## Computed distance to the site's neighbours, density of states near the Fermi level and change in volume per atom for antimony-doped crystals that contain nickel

This entry records the distance to the site's neighbours, density of states near the Fermi level and change in volume per atom of 12 antimony-doped crystals that contain nickel. The values came from r2SCAN calculations run in the unnamed plane-wave code.

```
crystal      crystal structure                                                                defect  mean distance to neighbours (Å)  DOS within 0.4 eV of the Fermi level (states/eV per atom)  change in volume (%)
NiSi                     P2_13                                            Sb-doped, cell of 32 atoms                            2.567                                                      0.364                  3.57
NiPt5SiGe3                Amm2                                            Sb-doped, cell of 30 atoms                            2.656                                                      0.375                  1.81
Ni2Ge                 P6_3/mmc                                            Sb-doped, cell of 36 atoms                            2.578                                                      0.558                  1.64
AlNi                 CsCl type                                            Sb-doped, cell of 32 atoms                            2.543                                                      0.400                  2.07
Ni2Pt2Si3Ge               P4mm     Sb-doped, −2% biaxial strain in the (001) plane, cell of 32 atoms                            2.720                                                      0.322                  1.64
Ni4Si3Ge                    R3                                            Sb-doped, cell of 32 atoms                            2.560                                                      0.383                  2.64
NiSi2                 fluorite                                            Sb-doped, cell of 24 atoms                            2.461                                                      0.296                  4.46
Al2NiO4                 spinel                                            Sb-doped, cell of 28 atoms                            2.095                                                      0.170                  5.12
ThNi2Ge2                I4/mmm  Sb-doped, +0.75% biaxial strain in the (001) plane, cell of 25 atoms                            2.607                                                      0.548                  1.41
LaNiAuSn2                 Cmme                                            Sb-doped, cell of 30 atoms                            2.761                                                      0.392                  0.07
NiPtIr2Si4                  Pm                                            Sb-doped, cell of 32 atoms                            2.659                                                      0.236                  2.22
Co2NiSi6                 P-3m1                                            Sb-doped, cell of 36 atoms                            2.415                                                      0.200                  2.32
```

The change in volume per atom ranged from 0.07 % for Sb-doped LaNiAuSn2 up to 5.12 % for Sb-doped Al2NiO4. A larger change in volume per atom tended to go with a smaller distance to the site's neighbours in this table. One case ran the other way: Sb-doped NiPtIr2Si4, with the larger change in volume per atom (2.22 % against 1.64 % for Sb-doped Ni2Ge), had a distance to the site's neighbours of 2.659 Å, larger than the 2.578 Å of Sb-doped Ni2Ge.